### Computed values of maximum atomic spin moments for crystals of two elements

For 8 crystals of two elements, the table gives the maximum atomic spin moments as calculated with LDA in CP2K 2026.2. Before these calculations, the structures were relaxed with PBEsol. Only the mean atomic mass comes from the formula. It is not an outcome of the calculations.

```
crystal  structure  mean atomic mass (u)  max. spin moment of an atom (μB)
FeAs          Pnma                  65.4                              1.13
MnGa        P4/mmm                  62.3                              2.66
CoNi          Imma                  58.8                              1.70
Fe4Co         I4/m                  56.5                              2.53
Fe3C          Pnma                  44.9                              1.97
CrS2         Fd-3m                  38.7                              2.44
CrN         I4/mmm                  33.0                              2.27
MnB           Pnma                  32.9                              1.98
```

The maximum atomic spin moment ranges from 1.13 μB for FeAs to 2.66 μB for MnGa. The table shows no clear relation between maximum atomic spin moment and mean atomic mass.